## Table of density of states near the Fermi level and maximum atomic spin moment for films with (010) faces

Here are 9 films with (010) faces. The density of states near the Fermi level and maximum atomic spin moment in each row come from WC calculations run in SIESTA 5.4.2. Before these calculations, the structures had been relaxed with PBE.

```
crystal        crystal structure                    film  DOS within 0.2 eV of the Fermi level (states/eV per atom)  max. spin moment of an atom (μB)
Fe3Co2B5(010)                  –  7 Å, Co at the surface                                                       0.84                               1.3
FeB(010)                       –  7 Å, Fe at the surface                                                       0.96                               1.8
FeNiB2(010)                 Amm2                   8.7 Å                                                       0.52                               2.1
TiRuO4(010)                 Cmmm                  13.3 Å                                                       0.59                               0.8
Fe3Pd(010)                  Cmmm                   6.3 Å                                                       0.91                               3.0
FeCo2Pt3(010)               C2/m                   5.7 Å                                                       1.36                               3.4
CoNi3Pd2(010)               Amm2                   3.7 Å                                                       1.57                               2.1
TiCrO4(010)                 Cmmm                   9.7 Å                                                       0.30                               2.5
VWO4(010)                   Cmmm                   3.4 Å                                                       0.70                               2.3
```

In this table the density of states near the Fermi level and the maximum atomic spin moment show no clear relation.